Calculations with PBEsol, carried out in FLEUR MaX-R8.1, provide the degree of spin polarisation near the Fermi level, density of states near the Fermi level and net spin moment per atom of the 8 crystals that contain iron listed in the table below. Structural relaxation had been carried out beforehand with LDA, and the resulting structures were used without further change. The column for the mean atomic mass is derived from the formula of each crystal rather than from the calculations.

```
crystal,degree of spin polarisation (%),DOS within 0.2 eV of the Fermi level (states/eV per atom),mean atomic mass (u),net moment per atom (μB)
Fe3Co4Pt (I4/mmm),44.9,0.68,75,1.869
Fe3Pd4Pt (I4/mmm),58.6,0.72,99,1.357
Fe3Ni4Pt (I4/mmm),50.0,0.74,75,1.371
TiFeIrRe (P4mm),15.3,0.74,121,0.353
Fe2Ni2Pd3Rh (Pmmm),37.7,0.75,81,1.169
Fe2NiPdPt2 (Cm),49.4,0.90,111,1.248
Fe2Ni2Pd3Ir (Pmmm),26.9,0.92,93,1.131
Fe2CoNi (P4/mmm),36.7,1.41,57,1.342
```

The net spin moment per atom ranges from 0.353 μB for TiFeIrRe to 1.869 μB for Fe3Co4Pt. In most cases, a larger net spin moment per atom is accompanied by a higher degree of spin polarisation near the Fermi level.

Fe3Co4Pt departs from this tendency: its net spin moment per atom is larger than that of Fe3Pd4Pt (1.869 μB against 1.357 μB), yet its degree of spin polarisation near the Fermi level is lower (44.9 % against 58.6 %). The 4 crystals that contain platinum have a mean net spin moment per atom of 1.461 μB, against 0.999 μB for the remaining crystals. Fe3Pd4Pt and Fe2CoNi have nearly the same net spin moment per atom (1.357 μB and 1.342 μB), yet their degree of spin polarisation near the Fermi level differs clearly (58.6 % against 36.7 %).